Listed below are the ionisation energy and band gap of 11 films that contain gallium. All values were calculated at the optB86b-vdW level, with VASP used throughout. Structural relaxation had been performed with PBEsol before the calculations reported here.

```
crystal         crystal structure    film  ionisation energy (eV)  band gap (eV)
GaInAsN(11-20)               P3m1   7.5 Å                     5.2          0.554
VGaC2(11-20)                  R3m   9.8 Å                     4.7          0.560
Ga2AsN(11-20)                P3m1   7.1 Å                     5.1          0.588
GaInSb2(11-20)                R3m   8.9 Å                     4.7          0.589
GaAgBrN(11-20)                R3m  10.0 Å                     6.4          0.705
LiGaTe2(11-20)                R3m   8.7 Å                     5.4          1.031
Ga3InN4(010)                   Cm   6.5 Å                     5.8          1.219
Ga2Se3(010)                    Cc  17.5 Å                     5.5          1.243
GaN(10-10)               wurtzite  11.0 Å                     5.9          1.580
AlGa2N3(11-20)               P3m1   9.5 Å                     5.9          1.862
Ga2O3(0001)                  R-3c   6.7 Å                     7.4          3.136
```

The extremes of the band gap are given by Ga2O3(0001) with 3.136 eV at the upper end and by GaInAsN(11-20) with 0.554 eV at the lower end. The ionisation energy and the band gap are found to rise together in most cases. A departure from this tendency is seen for GaAgBrN(11-20) and Ga2Se3(010). Although the ionisation energy of GaAgBrN(11-20) (6.4 eV) is higher than that of Ga2Se3(010) (5.5 eV), its band gap is smaller, at 0.705 eV against 1.243 eV.